This table collects calculated defect formation energy and gap between filled and empty levels for 10 point defects in crystals that contain tellurium, obtained with PBEsol in VASP 6.6.1.

| crystal | crystal structure | defect | defect formation energy (eV) | gap between filled and empty levels (eV) |
|---|---|---|---|---|
| ScNbSi2Te8 | Cm | Si vacancy (next to 1 Sc and 3 Te), cell of 35 atoms | 0.62 | 0.000 |
| Cd2TeS | R3m | Cd vacancy (next to 1 S and 3 Te), cell of 27 atoms | 1.97 | 0.000 |
| Sb4Te3Se3 | C2/m | Sb vacancy (site 2 of 2), cell of 29 atoms | 1.50 | 0.000 |
| Ge2BiSb3Te8 | Pm | Ge interstitial, cell of 29 atoms | 1.12 | 0.000 |
| Hg3Te2Se | P3m1 | H interstitial, cell of 25 atoms | 0.79 | 0.000 |
| Zn2Hg3Te4Se | R3m | Zn vacancy (next to 4 Te), cell of 29 atoms | 1.76 | 0.000 |
| GeSb2Te4 | – | Te vacancy (next to 6 Sb), sheet, cell of 27 atoms | 1.67 | 0.000 |
| TaNbTe8 | P422 | Nb vacancy, cell of 39 atoms | 2.23 | 0.000 |
| MoTe2 | – | Mo-on-Te antisite, sheet, cell of 36 atoms | 3.88 | 0.187 |
| Zn6TeSeS4 | P3m1 | S vacancy (site 2 of 4), cell of 35 atoms | 3.69 | 0.247 |

As a tendency, the gap between filled and empty levels grows with the defect formation energy across these crystals. The tendency does not hold for the Mo-on-Te antisite in MoTe2 and the S vacancy in Zn6TeSeS4. With 3.88 eV against 3.69 eV, the Mo-on-Te antisite in MoTe2 leads in defect formation energy, while its gap between filled and empty levels of 0.187 eV is smaller than the 0.247 eV of the S vacancy in Zn6TeSeS4. Of all entries, the Mo-on-Te antisite in MoTe2 has the highest defect formation energy, 3.88 eV, and the Si vacancy in ScNbSi2Te8 the lowest, 0.62 eV.

Neutral defects are assumed throughout, and atoms are exchanged with the pure elements in computing their energies.